Calculated maximum atomic spin moment and density of states near the Fermi level of crystals that contain bismuth

The maximum atomic spin moment and density of states near the Fermi level of 19 crystals that contain bismuth were calculated with PBE in SIESTA 5.4.2 and are listed below. Before these calculations, the structures had been relaxed with PBEsol. Mean atomic mass: taken from the formula, not from the calculations.

| crystal | max. spin moment of an atom (μB) | mean atomic mass (u) | DOS within 0.2 eV of the Fermi level (states/eV per atom) |
|---|---|---|---|
| CaMnBi2 (P4/nmm) | 3.8 | 128.24 | 0.60 |
| FeRuBi2O6 (R3) | 3.8 | 67.09 | 0.58 |
| Fe2RuBiO6 (R3) | 3.7 | 51.77 | 0.50 |
| ScFe2BiO6 (R3) | 3.6 | 46.16 | 0.52 |
| MnBiO3 (P4mm) | 3.6 | 62.38 | 0.16 |
| AlFeBi2O6 (Fm-3m) | 3.6 | 59.68 | 0.51 |
| FeSnBi2O6 (R3) | 3.6 | 68.85 | 0.28 |
| FeRuBi2O6 (P4/mmm) | 3.5 | 67.09 | 0.41 |
| SrVBi2 (I4/mmm) | 3.1 | 139.13 | 0.47 |
| LaFe2BiO6 (R32) | 2.9 | 55.56 | 0.52 |
| ScFe2BiO6 (P4/mmm) | 2.4 | 46.16 | 0.53 |
| RbFe2Bi2 (I4/mmm) | 2.3 | 123.02 | 0.49 |
| CoRuBi2O6 (P4/mmm) | 2.0 | 67.40 | 0.69 |
| FeOsBi2I2 (P2/m) | 1.0 | 152.97 | 0.66 |
| CoNiBi2O6 (P4mm) | 0.8 | 63.16 | 0.46 |
| Al2RuBiO6 (R3) | 0.7 | 46.00 | 0.42 |
| AlRuBi2O6 (P4/mmm) | 0.6 | 64.20 | 0.36 |
| TiAlBi2O6 (Amm2) | 0.4 | 58.88 | 0.34 |
| YGaRu3Bi (P-6m2) | 0.3 | 111.80 | 1.04 |

Average maximum atomic spin moment of the 4 crystals that contain aluminium: 1.3 μB. Of the others: 2.7 μB. Maximum atomic spin moment and density of states near the Fermi level appear unrelated in these data.